**Calculated Young's modulus, density and elastic constant C33 for crystals that contain tantalum**

The table below gives the Young's modulus, density and elastic constant C33 of 7 crystals that contain tantalum, calculated with PBEsol in the unnamed code.

| crystal | Young's modulus (GPa) | density (g/cm³) | C33 (GPa) |
|---|---|---|---|
| Ta3VN4 (P-6m2) | 613.62 | 13.3 | 865.60 |
| Ta6V7 (R-3m) | 157.49 | 12.1 | 299.08 |
| TiTa3Ru2 (P4/mmm) | 176.97 | 13.8 | 293.17 |
| HfTaN (P4/nmm) | 225.51 | 14.6 | 297.45 |
| Hf2TaC3 (P-3m1) | 511.38 | 13.5 | 534.41 |
| TaNbS8 (P422) | 133.31 | 4.8 | 176.28 |
| TaSeN (P4/nmm) | 178.85 | 11.1 | 282.83 |

Crystals with a higher elastic constant C33 tend, on the whole, to have a higher Young's modulus as well. One departure from the trend involves Ta6V7 and TaSeN. The elastic constant C33 is 299.08 GPa for Ta6V7 and 282.83 GPa for TaSeN, whereas the Young's modulus is 157.49 GPa and 178.85 GPa respectively, so the Young's modulus of Ta6V7 is lower despite its higher elastic constant C33.